Below are 10 crystals that contain copper with their density and bulk modulus. Every value comes from a PET-OMat-S calculation in UPET.

| crystal | density (g/cm³) | bulk modulus (GPa) |
|---|---|---|
| Cu5Ir3 (Cmm2) | 14.165 | 197.9 |
| CoCu4 (I4/m) | 8.954 | 150.0 |
| Ni8Cu2Ag2Sn3Sb (I4/mmm) | 9.548 | 140.1 |
| CoCuGe2 (Pnnm) | 7.593 | 125.8 |
| Ni2Cu3AgSn2 (R3m) | 9.245 | 120.0 |
| CuAgPdSn (P2_1) | 9.848 | 105.6 |
| Sc2Hf2CuAg3 (I4mm) | 8.933 | 91.7 |
| LaCu2 (P6/mmm) | 7.108 | 67.5 |
| LiCuBrCl (Pm) | 3.491 | 32.4 |
| Na2Cu3AgCl6 (P31m) | 3.259 | 31.6 |

The highest bulk modulus belongs to Cu5Ir3 (197.9 GPa), the lowest bulk modulus to Na2Cu3AgCl6 (31.6 GPa). In general, the bulk modulus is higher where the density is higher, though not in every case. The tendency does not hold for CuAgPdSn and CoCu4. The density of CuAgPdSn is higher (9.848 g/cm³ against 8.954 g/cm³), but its bulk modulus is lower (105.6 GPa against 150.0 GPa).